Computed volume per atom and minimum direct gap of crystals of three elements

Using vdW-DF in SIESTA 5.4.2, we calculated the volume per atom and minimum direct gap of 15 crystals of three elements, which the table below summarizes. The mean atomic mass is not a calculated result but follows directly from the chemical formula.

| crystal | mean atomic mass (u) | volume per atom (Å³) | minimum direct gap (eV) |
|---|---|---|---|
| AlBN2 (P3m1) | 16.5 | 8.5 | 5.1 |
| Al3GaO6 (R3) | 24.7 | 9.3 | 4.3 |
| MgV2O6 (C2/m) | 24.7 | 13.8 | 2.6 |
| Ti2N2O (Cmc2_1) | 27.9 | 17.0 | 2.1 |
| GaCuO2 (P6_3/mmc) | 41.3 | 11.9 | 1.3 |
| YCuO2 (P6_3/mmc) | 46.1 | 16.3 | 2.6 |
| BaTiO3 (P4mm) | 46.6 | 14.0 | 2.4 |
| ZnWO4 (P2/c) | 52.2 | 11.8 | 2.8 |
| CaHfO3 (cubic perovskite) | 53.3 | 14.2 | 4.1 |
| Cs2PdF6 (Fm-3m) | 54.0 | 20.5 | 2.1 |
| YTaO4 (P2/c) | 55.6 | 13.0 | 4.3 |
| Ta3NbO10 (Cm) | 56.8 | 14.4 | 1.8 |
| Ba2HfO4 (I4/mmm) | 73.9 | 17.7 | 3.8 |
| Rb2TeBr6 (Fm-3m) | 86.4 | 36.7 | 2.1 |
| MgCdTe2 (P3m1) | 98.0 | 36.5 | 1.3 |

Values of the volume per atom lie between 8.5 Å³, for AlBN2, and 36.7 Å³, for Rb2TeBr6. A higher mean atomic mass is, in most cases, accompanied by a larger volume per atom. YTaO4 departs from this trend. Its mean atomic mass is higher than that of Ti2N2O (55.6 u against 27.9 u), yet its volume per atom is smaller (13.0 Å³ against 17.0 Å³). The comparison of ZnWO4 with MgV2O6 gives another counterexample. Of the two, ZnWO4 has the higher mean atomic mass, 52.2 u against 24.7 u. Its volume per atom, however, is smaller than that of MgV2O6, 11.8 Å³ against 13.8 Å³. Averaged over the 11 crystals that contain oxygen, the volume per atom is 13.9 Å³, against 25.6 Å³ for the other crystals.